Volume per atom and band gap of crystals of space group I-4

Table lists 6 crystals of space group I-4 with volume per atom and band gap, calculated with PBEsol in VASP.

| crystal | volume per atom (Å³) | band gap (eV) |
|---|---|---|
| AlAsO4 | 16.5 | 4.381 |
| AlSbO4 | 19.1 | 3.070 |
| AlBiO4 | 19.5 | 1.676 |
| SiGeS4 | 22.5 | 2.276 |
| MgCu2SiTe4 | 27.3 | 0.523 |
| MgIn2Te4 | 34.5 | 1.103 |

Range of volume per atom: from 16.5 Å³ for AlAsO4 to 34.5 Å³ for MgIn2Te4. Crystals with a larger band gap mostly have a smaller volume per atom. Exception: SiGeS4 has the larger band gap (2.276 eV vs 1.676 eV for AlBiO4), but its volume per atom is larger (22.5 Å³ vs 19.5 Å³). Replacing one element down its group raises the volume per atom each time: AlAsO4 16.5 Å³, AlSbO4 19.1 Å³, AlBiO4 19.5 Å³. PBEsol usually gives band gaps below the measured values.